### Elastic constant C13, basal-plane phonon-limited hole mobility at 300 K and basal-plane phonon-limited electron mobility at 300 K for crystals that contain boron

The table below gives the elastic constant C13, basal-plane phonon-limited hole mobility at 300 K and basal-plane phonon-limited electron mobility at 300 K of 9 crystals that contain boron, which I calculated with PBEsol in Quantum ESPRESSO 7.5. The mobility also draws on other calculations: HSE06 bands from VASP, and GGA electron–phonon couplings from Quantum ESPRESSO.

```
crystal   structure  C13 (GPa)  basal-plane phonon-limited hole mobility at 300 K (cm²/(V s))  basal-plane phonon-limited electron mobility at 300 K (cm²/(V s))
BPS4            I-4      35.90                                                            163                                                               20.9
MgB2C2        P-3m1     100.54                                                             41                                                              131.2
AlB2P3        I-4m2      77.11                                                            561                                                              352.5
AlBP2           R3m      52.94                                                            369                                                              392.8
AlB2N3        I-4m2     173.21                                                             88                                                              492.6
B3BiAs2        P3m1      37.67                                                           2352                                                              581.3
AlGa2BN4      P-42m     167.83                                                             76                                                              859.2
Al2InBN4      P-42m     155.01                                                            118                                                              860.9
GaBPN          P3m1      51.12                                                            271                                                              877.1
```

On the whole, the elastic constant C13 falls as the basal-plane phonon-limited hole mobility at 300 K rises, though not for every pair. AlB2P3 goes against this. Its basal-plane phonon-limited hole mobility at 300 K is higher than that of BPS4 (561 cm²/(V s) against 163 cm²/(V s)), yet its elastic constant C13 is higher (77.11 GPa against 35.90 GPa). Mean elastic constant C13: 136.79 GPa for the 4 crystals that contain nitrogen, 60.83 GPa for the rest. Some of these crystals exist only on paper, and calculations of this kind do not show which of them can be made.